### Calculated band gap and volume per atom for crystals that contain silicon

We ran PBE+D3 calculations in CP2K 2026.2 for 13 crystals that contain silicon, and the table gives their band gap and volume per atom. The mean atomic mass needs no calculation, since the formula already fixes it.

| crystal | mean atomic mass (u) | band gap (eV) | volume per atom (Å³) |
|---|---|---|---|
| Si5Sn2C (Cmm2) | 49 | 0.00 | 20.71 |
| Si2N2O (Cmc2_1) | 20 | 5.76 | 11.96 |
| Ba3Al2Si2 (Immm) | 75 | 0.00 | 30.85 |
| Si3Ge3N8 (R3) | 30 | 2.88 | 10.63 |
| SiGe7 (Cm) | 67 | 0.00 | 23.34 |
| MgSiN2 (I-42d) | 20 | 3.65 | 10.74 |
| BaSi2 (CdI2 type) | 64 | 0.00 | 25.05 |
| SiGe (R-3m) | 50 | 0.37 | 21.88 |
| Si3Ge8C (Pm) | 56 | 0.00 | 20.57 |
| Si2GeC (Cm) | 35 | 0.00 | 15.23 |
| MgSiP2 (I-42d) | 29 | 1.43 | 20.82 |
| CaSi (Cmcm) | 34 | 0.00 | 23.14 |
| La2CuAgSi2 (P-6m2) | 84 | 0.00 | 22.23 |

For the volume per atom, the two ends of the table are Si3Ge3N8 at 10.63 Å³ and Ba3Al2Si2 at 30.85 Å³. Crystals with a larger volume per atom mostly have a higher mean atomic mass as well.

The tendency does not hold for CaSi and Si3Ge8C. The volume per atom of CaSi is larger, at 23.14 Å³ against 20.57 Å³, but its mean atomic mass is lower: 34 u against 56 u. The volume per atom hardly differs between SiGe7 and CaSi, at 23.34 Å³ and 23.14 Å³, while the mean atomic mass is 67 u for SiGe7 and 34 u for CaSi.